### Band gaps for crystals of space group Amm2 that contain oxygen

I calculated the band gaps for 11 crystals of space group Amm2 that contain oxygen with WC, using GPAW 26.7.0, and list the results below. Structural relaxation was done separately, with PBEsol, before these runs. The mean atomic mass column comes from the formula alone, not from the calculations.

```
crystal       mean atomic mass (u)  band gap (eV)
VPb2BiO6                      77.0           1.23
VPb2SbO6                      68.3           0.00
ScNbPb2O6                     64.8           2.63
VPb2AsO6                      63.6           1.14
Cu4Hg2GeSnO8                  60.9           0.00
PbTiO3                        60.6           1.78
Ta3NbO10                      56.8           2.46
Ba2TiSnO6                     53.7           2.23
KNaTa2O6                      52.0           2.17
BaSrTi2O6                     41.7           2.01
MgZn2CdO4                     41.4           0.63
```

- There is no evident tendency linking mean atomic mass and band gap among these entries.
- Among the 3 entries that contain vanadium, the band gap averages 0.79 eV. The remaining crystals average 1.74 eV.
- I find no consistent direction in band gap as one element moves down its group: VPb2AsO6 1.14 eV, VPb2SbO6 0.00 eV, VPb2BiO6 1.23 eV.
- Although the mean atomic mass of Cu4Hg2GeSnO8 (60.9 u) is close to that of PbTiO3 (60.6 u), their values of band gap, 0.00 eV and 1.78 eV, are well separated.

The calculations do not establish that each of these crystals can be made, and some of them are purely hypothetical.